Crystals that contain tellurium: maximum atomic spin moment, density, formation energy and volume per atom

The 10 crystals that contain tellurium in the table are listed with their maximum atomic spin moment, density, formation energy and volume per atom. These were obtained from calculations with LDA in SIESTA.

| crystal | structure | max. spin moment of an atom (μB) | density (g/cm³) | formation energy (eV/atom) | volume per atom (Å³) |
|---|---|---|---|---|---|
| VSn2Te3SeS2 | P3m1 | 1.410 | 6.1 | -0.3272 | 24.46 |
| ZrReTe2S2 | P-6m2 | 0.071 | 7.6 | -0.7079 | 21.82 |
| Cr2SiGeTe6 | R3 | 3.239 | 6.1 | -0.0417 | 26.30 |
| ReMoTe4 | P-6m2 | 0.000 | 9.0 | 0.0409 | 24.26 |
| VTe2 | CdI2 type | 0.410 | 7.2 | -0.2840 | 23.52 |
| VTe2 | P6_3/mmc | 0.641 | 7.1 | -0.2701 | 23.90 |
| MnHgTeSe | P3m1 | 4.583 | 6.9 | 0.0804 | 27.72 |
| VSbTe4 | P-6m2 | 0.862 | 7.2 | -0.0598 | 26.27 |
| CdCoTe2 | R3m | 1.091 | 6.6 | 0.1918 | 26.77 |
| MnZnTe2 | R3m | 4.580 | 5.6 | 0.1407 | 27.89 |

In most cases, a crystal whose maximum atomic spin moment is larger also has a larger volume per atom. Compare VTe2 (CdI2 type) with ReMoTe4: the maximum atomic spin moment is 0.410 μB and 0.000 μB, so VTe2 (CdI2 type) has the larger maximum atomic spin moment. The volume per atom of VTe2 (CdI2 type) (23.52 Å³) is nevertheless smaller than that of ReMoTe4 (24.26 Å³). Highest value of maximum atomic spin moment: MnHgTeSe, 4.583 μB. Lowest value: ReMoTe4, 0.000 μB.